## Computed maximum atomic spin moment and change in volume per atom for a set of point defects in crystals that contain nickel

For each of the 8 point defects in crystals that contain nickel below, the maximum atomic spin moment and change in volume per atom were calculated with LDA, using VASP 6.6.1.

```
crystal     crystal structure                                             defect  max. spin moment of an atom (μB)  change in volume (%)
Fe2CoNiB4                  Pm                                             25% Al                              0.61                16.035
Ni                        fcc                                           12.5% In                              0.34                10.242
In2CoNi                P4/mmm                                           12.5% Al                              0.49                 1.855
NiPd                     R-3m                                           6.25% Al                              0.75                 0.552
Co3Ni3Pt2               P-4m2  16.7% Cu, +0.8% biaxial strain in the (001) plane                              1.59                 0.307
HfMnCoNi                F-43m                                             25% Fe                              2.91                -0.050
NiPt                     R-3m                         Ir-doped, cell of 32 atoms                              0.71                -0.247
Al4NiIr2Ru               R-3m                                             25% Fe                              2.77                -0.892
```

On the whole, the maximum atomic spin moment tends to be smaller where the change in volume per atom is larger. The tendency does not hold for Co3Ni3Pt2 with 16.7% Cu and Ir-doped NiPt. Although Co3Ni3Pt2 with 16.7% Cu has a larger change in volume per atom (0.307 %, against -0.247 % for Ir-doped NiPt), its maximum atomic spin moment of 1.59 μB is larger than the 0.71 μB of Ir-doped NiPt. The change in volume per atom is largest for Fe2CoNiB4 with 25% Al, at 16.035 %, and smallest for Al4NiIr2Ru with 25% Fe, at -0.892 %.